Surface energy, density of states near the Fermi level, maximum atomic spin moment and work function, calculated for films with (010) faces

Calculated values of surface energy, density of states near the Fermi level, maximum atomic spin moment and work function are given for 10 films with (010) faces. The calculations used PBE in GPAW 26.7.0.

| crystal | crystal structure | film | surface energy (J/m²) | DOS within 0.2 eV of the Fermi level (states/eV per atom) | max. spin moment of an atom (μB) | work function (eV) |
|---|---|---|---|---|---|---|
| Na2CuO2(010) | Immm | 4.5 Å | 0.57 | 0.26 | 0.42 | 2.762 |
| MoGeO4(010) | Cmmm | 6.7 Å | 0.74 | 0.38 | 1.32 | 5.325 |
| ZrTiCrN3(010) | Imm2 | 4.4 Å | 1.07 | 0.45 | 2.52 | 3.154 |
| Mn2WB4(010) | Immm | 4.6 Å | 3.24 | 0.60 | 2.61 | 5.033 |
| NbMnB2(010) | Amm2 | 4.8 Å | 3.34 | 0.75 | 2.64 | 4.229 |
| FeCo(010) | Cmmm | 16.2 Å | 2.28 | 0.88 | 2.85 | 4.881 |
| Fe3Co(010) | Cmmm | 6.0 Å | 2.37 | 0.92 | 2.73 | 4.829 |
| CoNiB(010) | Ima2 | 5.0 Å | 2.71 | 1.07 | 1.28 | 4.293 |
| Fe3CoNi2(010) | C2/m | 5.4 Å | 2.37 | 1.12 | 2.92 | 4.691 |
| FeNi(010) | P4/mmm | 7.2 Å | 2.27 | 1.24 | 2.93 | 4.524 |

As a tendency, a larger maximum atomic spin moment goes with a higher density of states near the Fermi level. For Mn2WB4(010) and CoNiB(010) the order is different: Mn2WB4(010) has the larger maximum atomic spin moment (2.61 μB versus 1.28 μB), while its density of states near the Fermi level (0.60 states/eV per atom) is lower than that of CoNiB(010) (1.07 states/eV per atom). The largest maximum atomic spin moment belongs to FeNi(010) and the smallest maximum atomic spin moment to Na2CuO2(010). The mean maximum atomic spin moment is 2.86 μB over the 4 crystals that contain iron and 1.80 μB over the remainder.